Here I report calculated Young's modulus and lattice parameter a for 12 crystals of space group R-3. All values come from PBEsol calculations carried out in Quantum ESPRESSO.

<table>
<tr><th>crystal</th><th>Young's modulus (GPa)</th><th>a (Å)</th></tr>
<tr><td>Si3GeO8</td><td>496.01</td><td>6.46</td></tr>
<tr><td>Li2SbPO6</td><td>291.25</td><td>4.87</td></tr>
<tr><td>GeSn3O8</td><td>285.19</td><td>7.03</td></tr>
<tr><td>Hf3GeO8</td><td>274.36</td><td>7.00</td></tr>
<tr><td>Li2VSbO6</td><td>245.82</td><td>5.01</td></tr>
<tr><td>MgHfB2O6</td><td>203.94</td><td>4.75</td></tr>
<tr><td>ZrCdO3</td><td>123.15</td><td>5.54</td></tr>
<tr><td>LiNbO3</td><td>103.35</td><td>5.20</td></tr>
<tr><td>GaInF6</td><td>64.83</td><td>5.17</td></tr>
<tr><td>LiBiO3</td><td>52.22</td><td>5.47</td></tr>
<tr><td>CdPtF6</td><td>39.21</td><td>5.13</td></tr>
<tr><td>CdSnF6</td><td>32.95</td><td>5.37</td></tr>
</table>

The Young's modulus ranges from 32.95 GPa for CdSnF6 to 496.01 GPa for Si3GeO8. The Young's modulus does not follow the lattice parameter a in any clear way here.